For 6 films with (001) faces, I calculated the density of states near the Fermi level and work function with revPBE as implemented in Quantum ESPRESSO. The results are collected in the following table. Prior to these calculations, the crystal structures were relaxed with PBEsol.

\begin{tabular}{lrrrr}
\hline
crystal & crystal structure & film & DOS within 0.2 eV of the Fermi level (states/eV per atom) & work function (eV) \\
\hline
Y(001) & fcc & 9.9 Å & 2.021 & 2.683 \\
Ni(001) & fcc & 6.9 Å & 1.754 & 4.757 \\
ReMo2(001) & Fmmm & 19.9 Å & 0.997 & 4.600 \\
Au5Pd3Pt2(001) & – & 12 Å, Pt at the surface & 0.843 & 5.371 \\
VC(001) & rock salt & 10.3 Å & 0.559 & 4.072 \\
TiSi2(001) & Cmcm & 8.9 Å & 0.344 & 4.369 \\
\hline
\end{tabular}

The lowest density of states near the Fermi level in this set is that of TiSi2(001) (0.344 states/eV per atom), and the highest is that of Y(001) (2.021 states/eV per atom). The densities of states near the Fermi level show no clear dependence on the work functions in this table.